# Crystals of space group Pmmm that contain tungsten: lattice parameter b, density of states near the Fermi level and volume per atom

Here you find 6 crystals of space group Pmmm that contain tungsten with their lattice parameter b, density of states near the Fermi level and volume per atom, all calculated with LDA using GPAW 26.7.0.

```
crystal   b (Å)  DOS within 0.2 eV of the Fermi level (states/eV per atom)  volume per atom (Å³)
TaNbW2   4.4941                                                        0.6                  16.1
TiTaW2   4.4382                                                        1.2                  15.7
TaW2Mo   4.4405                                                        0.4                  15.6
ZrWSi2   3.9078                                                        0.5                  15.4
CoIrRuW  3.7070                                                        0.5                  12.9
CoNiIrW  3.6095                                                        0.7                  12.2
```

Of all entries, TaNbW2 has the largest lattice parameter b, at 4.4941 Å, and CoNiIrW the smallest, at 3.6095 Å. A larger lattice parameter b tends to come with a larger volume per atom here, although the pattern is not strict.

Not every pair fits. The volume per atom of TaW2Mo is smaller than that of TiTaW2 (15.6 Å³ against 15.7 Å³), although the lattice parameter b of TaW2Mo is larger (4.4405 Å against 4.4382 Å). I split the table into the 3 crystals that contain tantalum and the remaining ones. Their mean lattice parameters b are 4.4576 Å and 3.7414 Å.